### Crystals of three elements: volume per atom and elastic constant C12

For 18 crystals of three elements, the table reports the volume per atom and elastic constant C12. These are calculated values: the chgnet package was used with CHGNet 0.3.0 throughout.

| crystal | structure | volume per atom (Å³) | C12 (GPa) |
|---|---|---|---|
| AlFeO3 | R3c | 9.61 | 120.0 |
| GaIn3N4 | R3m | 14.99 | 85.5 |
| ScNiSb | half-Heusler | 19.20 | 70.4 |
| InAgO3 | R3m | 13.44 | 160.9 |
| Sn3Te2Se | P-3m1 | 31.17 | 28.0 |
| Cd2SeS | P-4m2 | 27.96 | 41.1 |
| Bi2SeO2 | I4/mmm | 19.23 | 79.6 |
| Mg2Cd3S5 | I-4m2 | 24.98 | 42.7 |
| Ga3As2N | P3m1 | 19.34 | 54.9 |
| PtTeS | F-43m | 24.87 | 24.5 |
| CaCdO2 | P4/mmm | 14.71 | 167.3 |
| VInO3 | R3c | 11.88 | 234.2 |
| Ba2TiO4 | I4/mmm | 15.86 | 55.9 |
| CrIn6O12 | R-3 | 12.41 | 126.7 |
| BaRuO3 | cubic perovskite | 13.39 | 138.5 |
| Mg2SeS | P-4m2 | 25.11 | 42.9 |
| NiBiO3 | R3m | 12.26 | 62.2 |
| Fe3AsO7 | R3m | 12.77 | 67.2 |

The highest elastic constant C12 in the table belongs to VInO3, at 234.2 GPa. The lowest belongs to PtTeS, at 24.5 GPa. Crystals with a larger volume per atom mostly have a lower elastic constant C12, though not in every case. CaCdO2 and NiBiO3 go against this tendency. The volume per atom of CaCdO2 (14.71 Å³) is larger than that of NiBiO3 (12.26 Å³), yet its elastic constant C12 (167.3 GPa) is higher than the elastic constant C12 of NiBiO3 (62.2 GPa). For the 4 crystals in the table that contain indium, the elastic constant C12 averages 151.8 GPa, while the remaining crystals average 71.1 GPa.